**Table of minimum direct gaps for crystals that contain titanium**

For 14 crystals that contain titanium, the table lists minimum direct gaps as calculated at the B3LYP level in VASP. I took the structures from an earlier relaxation at the PBEsol level. Note on the table: the mean atomic mass is taken from the formula and is not a calculated quantity.

```json
[
  {"crystal": "BaCaTi2O6", "structure": "Amm2", "mean atomic mass (u)": 36.91, "minimum direct gap (eV)": 4.5},
  {"crystal": "SrTiO3", "structure": "cubic perovskite", "mean atomic mass (u)": 36.70, "minimum direct gap (eV)": 3.9},
  {"crystal": "Sr3ZrTi2O9", "structure": "P-3m1", "mean atomic mass (u)": 39.59, "minimum direct gap (eV)": 4.3},
  {"crystal": "ZrHf2TiO8", "structure": "Pm", "mean atomic mass (u)": 52.01, "minimum direct gap (eV)": 4.9},
  {"crystal": "Hf3TiO8", "structure": "Cmmm", "mean atomic mass (u)": 59.28, "minimum direct gap (eV)": 4.5},
  {"crystal": "SrHfTiPbO6", "structure": "Pmm2", "mean atomic mass (u)": 61.72, "minimum direct gap (eV)": 4.8},
  {"crystal": "TiGeO4", "structure": "Cmmm", "mean atomic mass (u)": 30.75, "minimum direct gap (eV)": 3.1},
  {"crystal": "TiO2", "structure": "I4_1/amd", "mean atomic mass (u)": 26.62, "minimum direct gap (eV)": 4.2},
  {"crystal": "HfTi3O8", "structure": "C2/m", "mean atomic mass (u)": 37.51, "minimum direct gap (eV)": 3.7},
  {"crystal": "Ti2SnPb3O9", "structure": "P4/mmm", "mean atomic mass (u)": 65.34, "minimum direct gap (eV)": 3.3},
  {"crystal": "Ba2TiPbO6", "structure": "P4mm", "mean atomic mass (u)": 62.57, "minimum direct gap (eV)": 3.3},
  {"crystal": "Ti4GeSnO12", "structure": "C2", "mean atomic mass (u)": 31.93, "minimum direct gap (eV)": 5.5},
  {"crystal": "Ba3ZrTi2O9", "structure": "Pmm2", "mean atomic mass (u)": 49.53, "minimum direct gap (eV)": 4.3},
  {"crystal": "PbTiO3", "structure": "R3m", "mean atomic mass (u)": 60.61, "minimum direct gap (eV)": 3.8}
]
```

Sorting by mean atomic mass does not bring the minimum direct gap into any clear order. These results say nothing about whether each crystal can actually be made. Some of them exist only on paper.